## Films with (100) faces that contain oxygen: calculated work function and surface energy

The table below lists the work function and surface energy of 11 films with (100) faces that contain oxygen, all of which were calculated with PBE in VASP.

| crystal | crystal structure | film | work function (eV) | surface energy (J/m²) |
|---|---|---|---|---|
| IrSnO4(100) | Cmmm | 6.6 Å | 6.1 | 1.201 |
| IrO2(100) | rutile | 11.3 Å | 6.1 | 1.895 |
| VO2(100) | rutile | 11.5 Å | 5.8 | 0.454 |
| Sr2NiWO6(100) | I4/m | 8.4 Å | 5.0 | 1.020 |
| Li2NiAuO4(100) | I-4m2 | 10.8 Å | 5.0 | 0.157 |
| Sr2CuBr2O2(100) | I4/mmm | 10.0 Å | 3.8 | 0.819 |
| CeRuPO(100) | P4/nmm | 6.0 Å | 3.7 | 1.538 |
| CsO2(100) | I4/mmm | 11.2 Å | 3.7 | 0.190 |
| Sr2CuO3(100) | Immm | 5.3 Å | 3.4 | 1.483 |
| Sr4Sb2O(100) | I4/mmm | 12.5 Å | 3.0 | 0.732 |
| Ti4O5(100) | I4/m | 10.0 Å | 2.5 | 1.197 |

In the present set, the work function varies without any clear dependence on the surface energy. Although the surface energy is almost identical for IrSnO4(100) (1.201 J/m²) and Ti4O5(100) (1.197 J/m²), their work function differs markedly, at 6.1 eV against 2.5 eV.